The following table gives band gap on the k-point mesh and net spin moment per atom for 9 crystals of space group Aea2. The values were obtained with r2SCAN, as implemented in VASP. Structural relaxation was done separately, with PBE+U, before these calculations. Gaps under 0.1 eV are given as zero.

| crystal | gap on the k-point mesh (eV) | net moment per atom (μB) |
|---|---|---|
| Sr3VCoO7 | 0.00 | 0.00 |
| CaV2Bi2O9 | 2.10 | 0.00 |
| BaLaCoO4 | 0.78 | 0.00 |
| Sr3NbCoO7 | 0.44 | 0.00 |
| Sr3TaCoO7 | 0.82 | 0.00 |
| Ba2Tl2NiO6 | 0.00 | 0.00 |
| CaNb2Cr2O9 | 1.05 | 0.43 |
| Cr2SnO6 | 0.40 | 0.44 |
| BaSrFeF6 | 1.56 | 0.44 |

A plot of the net spin moment per atom against the band gap on the k-point mesh would show no clear trend for this set. The band gap on the k-point mesh increases steadily down the group in the series Sr3VCoO7 0.00 eV, Sr3NbCoO7 0.44 eV, Sr3TaCoO7 0.82 eV.

Whether every crystal listed here can be synthesized is not established by these calculations. Some are known only as hypothetical structures.